Listed here are 10 crystals of space group Cmcm with their density and volume per atom, calculated at the PBE level using VASP. I obtained the mean atomic mass from the formula, not from the calculations.

```
crystal	density (g/cm³)	mean atomic mass (u)	volume per atom (Å³)
TaBiO4	8.605	76	14.6
PbTe	7.765	167	35.8
Sn2As	6.501	104	26.6
TeO	6.355	72	18.8
GeN	6.222	43	11.6
BTe	6.007	69	19.1
Ga2Sb	5.821	87	24.8
AgCl	5.568	72	21.4
Sc3Al2	2.974	38	21.1
B3N	2.070	12	9.3
```

As a tendency, the mean atomic mass and the volume per atom rise together: the crystals whose mean atomic mass is higher are mostly those whose volume per atom is larger. The tendency does not hold for TaBiO4 and Sc3Al2. The mean atomic mass is 76 u for TaBiO4 and 38 u for Sc3Al2, so it is higher for TaBiO4, whereas the volume per atom of TaBiO4 (14.6 Å³) is smaller than that of Sc3Al2 (21.1 Å³). Of the crystals in the table, PbTe has the largest volume per atom (35.8 Å³) and B3N the smallest (9.3 Å³).